I ran 14 crystals of space group C2/m that contain oxygen through SIESTA at the AM05 level. The table gives their minimum direct gap, density and volume per atom. The mean atomic mass column comes straight from the formula, not from the calculations.

```json
[
  {"crystal": "Al2O3", "minimum direct gap (eV)": 4.739, "mean atomic mass (u)": 20, "density (g/cm³)": 3.6, "volume per atom (Å³)": 9.485},
  {"crystal": "Sc2Si2O7", "minimum direct gap (eV)": 4.564, "mean atomic mass (u)": 23, "density (g/cm³)": 3.4, "volume per atom (Å³)": 11.487},
  {"crystal": "Si3GeO8", "minimum direct gap (eV)": 3.445, "mean atomic mass (u)": 24, "density (g/cm³)": 4.7, "volume per atom (Å³)": 8.314},
  {"crystal": "MgV2O6", "minimum direct gap (eV)": 2.723, "mean atomic mass (u)": 25, "density (g/cm³)": 3.2, "volume per atom (Å³)": 12.967},
  {"crystal": "TiO2", "minimum direct gap (eV)": 2.948, "mean atomic mass (u)": 27, "density (g/cm³)": 3.7, "volume per atom (Å³)": 11.899},
  {"crystal": "Y2Si2O7", "minimum direct gap (eV)": 4.965, "mean atomic mass (u)": 31, "density (g/cm³)": 4.0, "volume per atom (Å³)": 12.976},
  {"crystal": "In2Si2O7", "minimum direct gap (eV)": 2.646, "mean atomic mass (u)": 36, "density (g/cm³)": 4.9, "volume per atom (Å³)": 12.182},
  {"crystal": "NbCuO3", "minimum direct gap (eV)": 1.280, "mean atomic mass (u)": 41, "density (g/cm³)": 4.5, "volume per atom (Å³)": 15.233},
  {"crystal": "AlIn2Cu3O6", "minimum direct gap (eV)": 1.164, "mean atomic mass (u)": 45, "density (g/cm³)": 6.0, "volume per atom (Å³)": 12.592},
  {"crystal": "LaNbSn2O6", "minimum direct gap (eV)": 1.944, "mean atomic mass (u)": 57, "density (g/cm³)": 6.0, "volume per atom (Å³)": 15.597},
  {"crystal": "LaTaO4", "minimum direct gap (eV)": 4.134, "mean atomic mass (u)": 64, "density (g/cm³)": 6.4, "volume per atom (Å³)": 16.571},
  {"crystal": "AgSbO2", "minimum direct gap (eV)": 1.678, "mean atomic mass (u)": 65, "density (g/cm³)": 6.3, "volume per atom (Å³)": 17.297},
  {"crystal": "LaNbPb2O6", "minimum direct gap (eV)": 1.948, "mean atomic mass (u)": 74, "density (g/cm³)": 7.9, "volume per atom (Å³)": 15.509},
  {"crystal": "AgBiO2", "minimum direct gap (eV)": 1.821, "mean atomic mass (u)": 87, "density (g/cm³)": 7.8, "volume per atom (Å³)": 18.505}
]
```

Si3GeO8 has the smallest volume per atom here, 8.314 Å³. At the other end is AgBiO2, with 18.505 Å³. Crystals with a larger volume per atom mostly have a higher mean atomic mass as well. It's a tendency, not a rule. It doesn't hold for every pair. MgV2O6 has a volume per atom of 12.967 Å³ and In2Si2O7 one of 12.182 Å³. Still, the mean atomic mass of MgV2O6 (25 u) is lower than that of In2Si2O7 (36 u). Another case is Y2Si2O7 against AlIn2Cu3O6. With 12.976 Å³ against 12.592 Å³, Y2Si2O7 has the larger volume per atom. Even so, its mean atomic mass is lower: 31 u for Y2Si2O7 and 45 u for AlIn2Cu3O6.